**Crystals of four elements: computed maximum zone-centre phonon frequency without LO shift, volume per atom and bulk modulus**

For 13 crystals of four elements we compute the maximum zone-centre phonon frequency without LO shift, volume per atom and bulk modulus with PET-MAD-S 1.6 in UPET 0.3.1. The table gives the values.

```
crystal      structure  max. phonon at Γ, no LO shift (cm⁻¹)  volume per atom (Å³)  bulk modulus (GPa)
Zr3WMo2N6         P3m1                                534.56                 11.23               269.4
ZrHf2WC4          C2/m                                670.02                 11.95               245.6
VWPC               R3m                                653.58                 12.00               244.3
ZrHf2TiN4        I-4m2                                548.01                 11.33               225.6
Ti3Nb3Al2C4       P3m1                                666.08                 12.97               180.0
Li3AgB4C4         P2/m                               1038.03                  8.35               149.2
Zr2TiPdSi4          Pm                                434.41                 16.54               105.2
AlGa2SbP2         P3m1                                426.72                 23.03                66.9
Au4Pb2SbP3          Cm                                447.35                 23.50                65.5
Sc2AlGaSb4      P4/mmm                                219.63                 25.12                64.0
Be2Cd4Te5Se       Pmm2                                439.94                 29.56                45.6
BaCaCd2Si2        Pmm2                                315.64                 27.27                44.7
Zn3Cd3Te5Se       P3m1                                216.38                 30.78                42.8
```

The maximum zone-centre phonon frequency without LO shift is highest for Li3AgB4C4, at 1038.03 cm⁻¹, and lowest for Zn3Cd3Te5Se, at 216.38 cm⁻¹. Crystals with a higher maximum zone-centre phonon frequency without LO shift mostly have a smaller volume per atom. A comparison of Ti3Nb3Al2C4 and Zr3WMo2N6 runs against this tendency. Ti3Nb3Al2C4 has the higher maximum zone-centre phonon frequency without LO shift of the two (666.08 cm⁻¹ against 534.56 cm⁻¹), while its volume per atom (12.97 Å³) is larger than that of Zr3WMo2N6 (11.23 Å³). Close values of the maximum zone-centre phonon frequency without LO shift (434.41 cm⁻¹ for Zr2TiPdSi4, 439.94 cm⁻¹ for Be2Cd4Te5Se) do not bring close values of the volume per atom, which are 16.54 Å³ and 29.56 Å³. Grouping the 4 crystals that contain carbon gives a mean maximum zone-centre phonon frequency without LO shift of 756.93 cm⁻¹. Outside this group the mean is 398.07 cm⁻¹.